How crystals of space group Pm that contain oxygen compare in band gap and mean nearest-neighbour distance

For 9 crystals of space group Pm that contain oxygen, the band gap and mean nearest-neighbour distance were calculated with PBEsol in Quantum ESPRESSO 7.5, and the table gathers the results.

```
crystal     band gap (eV)  mean nearest-neighbour distance (Å)
KNaH2O2              2.89                               1.4647
CaZrTiPbO6           2.88                               2.0078
RbNaH2O2             2.57                               1.4907
CsNaH2O2             2.57                               1.5095
Si2GeSnO8            2.30                               1.8317
Cs3KPb2O6            1.51                               2.3538
Mg3ZnCd2O6           0.87                               2.0054
KCuH2O2              0.58                               1.4173
TiRuWMoO8            0.00                               1.9285
```

No other crystal in the table reaches the mean nearest-neighbour distance of Cs3KPb2O6, 2.3538 Å, and none falls below that of KCuH2O2, 1.4173 Å. There is no obvious trend linking band gap to mean nearest-neighbour distance among these crystals. Compare KNaH2O2 and CaZrTiPbO6: nearly equal in band gap (2.89 eV and 2.88 eV), they differ clearly in mean nearest-neighbour distance (1.4647 Å and 2.0078 Å). Down a group, the mean nearest-neighbour distance grows at each step in this series: KNaH2O2 1.4647 Å, RbNaH2O2 1.4907 Å, CsNaH2O2 1.5095 Å.